Calculated values of formation energies follow for 9 crystals of space group P4/mmm. Method: r2SCAN. Program: GPAW 26.7.0. The mean atomic mass comes from the formula, not from the calculations.

```
crystal      formation energy (eV/atom)  mean atomic mass (u)
Al7Cu2Ru5                         −0.63                  58.7
TiSnPb2O6                         −2.02                  67.7
LuVPb2O6                          −2.12                  73.6
Ba2SO                             −2.34                  80.7
CsSnICl2                          −1.47                  89.9
Ag2PdBr4                          −0.45                  91.7
Cd3SnTe4                          −0.36                 120.8
Ta2NbRu3                          −0.34                 126.3
Sn2Pb2TeSe3                       −0.46                 127.0
```

- The formation energy and the mean atomic mass broadly rise together in this table.
- Not every pair follows the tendency. Al7Cu2Ru5 has a higher formation energy than Ba2SO (−0.63 eV/atom and −2.34 eV/atom), but its mean atomic mass is lower (58.7 u and 80.7 u).
- Among the crystals, the 3 that contain oxygen average −2.16 eV/atom in formation energy. The others average −0.62 eV/atom.
- At the top of the range in formation energy stands Ta2NbRu3, with −0.34 eV/atom. At the bottom stands Ba2SO, with −2.34 eV/atom.